### Calculated band gap, effective electron mass and effective hole mass for crystals that contain aluminium

Calculations with AM05 in Quantum ESPRESSO provide the band gap, effective electron mass and effective hole mass of the 9 crystals that contain aluminium compiled below. The calculations used structures previously relaxed with PBEsol. The mean atomic mass requires no calculation, since it is fixed by the chemical formula. With AM05, calculated band gaps generally fall below the measured values.

| crystal | structure | mean atomic mass (u) | band gap (eV) | electron mass (mₑ) | hole mass (mₑ) |
|---|---|---|---|---|---|
| YAlO3 | Imma | 32.78 | 4.4 | 0.784 | 0.990 |
| AlGa4P5 | R3m | 46.07 | 1.5 | 0.346 | 0.230 |
| ScAl2GaN4 | P-42m | 28.08 | 2.9 | 0.305 | 2.848 |
| Al2GaSb3 | Imm2 | 81.49 | 0.8 | 0.153 | 0.124 |
| AlInAsP | R3m | 61.92 | 0.8 | 0.080 | 0.156 |
| Al2GaInN4 | P-42m | 36.82 | 1.9 | 0.202 | 0.476 |
| YAl2GaN4 | P-42m | 33.58 | 1.8 | 0.232 | 1.626 |
| AlInS3 | P6_3/mmc | 47.60 | 1.1 | 0.147 | 0.782 |
| YAl2InO6 | R32 | 35.37 | 2.3 | 0.348 | 0.747 |

For the majority of entries, a larger band gap is accompanied by a larger effective electron mass. Comparing Al2GaInN4 with AlGa4P5 gives a counterexample. The band gap of Al2GaInN4 (1.9 eV) exceeds that of AlGa4P5 (1.5 eV), while the effective electron mass of Al2GaInN4 (0.202 mₑ) is smaller than that of AlGa4P5 (0.346 mₑ).